The table lists change in volume per atom and distance to the site's neighbours for 6 point defects in crystals that contain selenium. All values were calculated with r2SCAN+D3(BJ) in VASP 6.6.1.

| crystal | crystal structure | defect | change in volume (%) | mean distance to neighbours (Å) |
|---|---|---|---|---|
| TiSnSe2S2 | P3m1 | As-doped, cell of 24 atoms | 0.56 | 2.671 |
| TiMoSe4 | P-6m2 | Al-doped, cell of 24 atoms | 1.98 | 2.567 |
| W2SeS3 | P3m1 | Cl-doped, cell of 24 atoms | −0.72 | 2.518 |
| Hf2TeSeS2 | P3m1 | 25% Sc | −0.16 | 2.465 |
| HfTiSe4 | P-3m1 | S-doped, cell of 24 atoms | −0.69 | 2.443 |
| Pt3TeSe5 | P3m1 | 5% P | −0.74 | 2.419 |

- Crystals with a larger change in volume per atom mostly have a larger distance to the site's neighbours as well.
- Al-doped TiMoSe4 and As-doped TiSnSe2S2 are one exception. The change in volume per atom of Al-doped TiMoSe4 is larger (1.98 % against 0.56 %). But its distance to the site's neighbours is smaller (2.567 Å against 2.671 Å).
- Split the table in two. The 3 crystals that contain titanium have a mean distance to the site's neighbours of 2.560 Å. The rest have a mean of 2.467 Å.